### Calculated net spin moment per atom and volume per atom of crystals of space group Pnnm that contain germanium

Here we look at 6 crystals of space group Pnnm that contain germanium. Their net spin moment per atom and volume per atom were calculated in VASP 6.6.1 with PBE+U, and the table below shows the results.

\begin{tabular}{lrr}
\hline
crystal & net moment per atom (μB) & volume per atom (Å³) \\
\hline
EuFe2Co2Ge2 & 0.096 & 15.18 \\
GdFe4Ge2 & 0.173 & 15.05 \\
MnCr2Ge2O6 & 0.273 & 12.85 \\
GdFe2Ru2Ge2 & 0.534 & 15.59 \\
EuRe4Ge2 & 0.983 & 17.89 \\
LiGd2SiGe2 & 2.454 & 21.03 \\
\hline
\end{tabular}

There is a general tendency in the table for the net spin moment per atom to increase as the volume per atom increases. Not every pair follows the trend. Compare EuFe2Co2Ge2 and MnCr2Ge2O6: the volume per atom is 15.18 Å³ for EuFe2Co2Ge2 and 12.85 Å³ for MnCr2Ge2O6, while the net spin moment per atom is 0.096 μB and 0.273 μB, so here the net spin moment per atom is smaller for the crystal whose volume per atom is larger. As for the net spin moment per atom, the two ends of the range are marked by LiGd2SiGe2 with 2.454 μB and by EuFe2Co2Ge2 with 0.096 μB. A mean net spin moment per atom of 0.268 μB is found for the 3 crystals that contain iron, against 1.237 μB for all the others.